Calculated shear modulus, elastic constant C13 and formation energy of crystals that contain carbon

We calculate the shear modulus, elastic constant C13 and formation energy of 12 crystals that contain carbon with SevenNet-0, using SevenNet, and collect the results in the table below.

```
crystal    structure  shear modulus (GPa)  C13 (GPa)  formation energy (eV/atom)
Si6GeCO16        P-4                33.31       23.4                       −2.43
Hf6TaC7         R-3m               145.77      186.3                       −0.96
Hf2TaC3       I4/mmm               145.35      131.8                       −0.91
TiNbC2        P4/mmm               134.36      133.9                       −0.75
TiWC            P3m1                94.07      146.9                       −0.56
TiTaCr2C2       P4mm                80.37      198.5                       −0.53
TiCrC2          R-3m               103.76      230.8                       −0.45
La6InHgC2     P4/mmm                19.96       40.5                       −0.36
Mn4AlGaC2      P-6m2                45.84      125.5                       −0.18
Si4GeSnC4        R3m                64.83       94.7                        0.21
ScGaCuC2       P-4m2                38.90       93.6                        0.40
GeSnPb6C6        R3m                15.28       60.3                        1.28
```

The elastic constant C13 is highest for TiCrC2, at 230.8 GPa, and lowest for Si6GeCO16, at 23.4 GPa. You can see a tendency for the shear modulus to be higher where the elastic constant C13 is higher. TiTaCr2C2 does not fit this tendency: its elastic constant C13 is higher than that of Hf2TaC3 (198.5 GPa against 131.8 GPa), yet its shear modulus is lower, 80.37 GPa against 145.35 GPa. The mean elastic constant C13 is 59.5 GPa for the 3 crystals that contain germanium and 143.1 GPa for the rest.